Computed mean nearest-neighbour distance, bulk modulus and Debye temperature for crystals that contain phosphorus

Below, 9 crystals that contain phosphorus are listed together with their mean nearest-neighbour distance, bulk modulus and Debye temperature. All values were computed in MACE with MACE-MPA-0.

```
crystal              mean nearest-neighbour distance (Å)  bulk modulus (GPa)  elastic Debye temperature (K)
Cd2GeSnAsP3 (Pc)                                   2.465                54.5                          222.4
Al8P7N (R3m)                                       2.286                97.6                          479.3
Al4PN3 (Cm)                                        1.973               147.3                          698.5
Ta2AsP (P-6m2)                                     2.551               192.4                          399.6
In6As3P2N (P3m1)                                   2.515                61.6                          233.3
Cd2GeSnAsP3 (Pm)                                   2.474                53.5                          199.5
Mg3Si2GeP3N3 (P31m)                                1.955                98.5                          497.9
Al4Sb2AsP (I-4)                                    2.472                66.0                          332.1
Al3As2P (Cmc2_1)                                   2.414                85.7                          394.0
```

No crystal in the table exceeds the Debye temperature of Al4PN3 (698.5 K), and none falls below that of Cd2GeSnAsP3 (Pm) (199.5 K). Bulk modulus and Debye temperature are positively correlated in this set: crystals whose bulk modulus is higher mostly have a higher Debye temperature. This does not apply to every pair. Ta2AsP has a higher bulk modulus than Mg3Si2GeP3N3 (192.4 GPa and 98.5 GPa) and nevertheless a lower Debye temperature (399.6 K and 497.9 K). For the crystals that contain arsenic, 6 in number, the Debye temperature averages 296.8 K. The others average 558.6 K.